### Calculated formation energy, elastic constant C44 and Debye temperature of crystals that contain niobium

Calculations with PET-OMat-S in UPET were carried out for 12 crystals that contain niobium, and the resulting formation energy, elastic constant C44 and Debye temperature are tabulated below. Unlike the other columns, the mean atomic mass is obtained from the formula alone and was not calculated.

| crystal | structure | formation energy (eV/atom) | mean atomic mass (u) | C44 (GPa) | elastic Debye temperature (K) |
|---|---|---|---|---|---|
| TaNb2 | cubic Laves | 0.1457 | 122.3 | 42.0 | 231 |
| Ti3Nb3SnSb | R3 | -0.3045 | 82.8 | 45.0 | 278 |
| ZrNb3Mo2C3 | P3m1 | -0.3958 | 66.4 | 56.0 | 442 |
| Nb2C | CdI2 type | -0.5045 | 65.9 | 62.0 | 453 |
| TiNb3Co8 | P3m1 | -0.1919 | 66.5 | 69.1 | 460 |
| NbCo4W | P-6m2 | -0.0605 | 85.4 | 76.7 | 422 |
| Nb3CN | R3m | -0.7007 | 60.9 | 84.1 | 495 |
| NbAlCuRh | P4mm | -0.4394 | 71.6 | 113.8 | 425 |
| Ta2Nb2C3 | I4/mmm | -0.6142 | 83.4 | 121.7 | 517 |
| ErNbC2 | R-3m | -0.5043 | 71.0 | 161.4 | 560 |
| Zr4NbCrN6 | P-3m1 | -1.4316 | 49.5 | 161.8 | 619 |
| ZrTi3Nb2N6 | P3m1 | -1.4822 | 42.1 | 167.8 | 668 |

Of the crystals listed, ZrTi3Nb2N6 has the highest Debye temperature (668 K), while TaNb2 has the lowest Debye temperature (231 K). A tendency can be seen in the table: where the elastic constant C44 is higher, the Debye temperature is usually higher too. If NbAlCuRh is compared with TiNb3Co8, the tendency is seen to be reversed. The elastic constant C44 of NbAlCuRh (113.8 GPa) is higher than that of TiNb3Co8 (69.1 GPa), whereas its Debye temperature (425 K) is lower than that of TiNb3Co8 (460 K). If the crystals that contain nitrogen are taken separately, 3 in number, their mean Debye temperature is found to be 594 K, compared with 421 K for the remainder.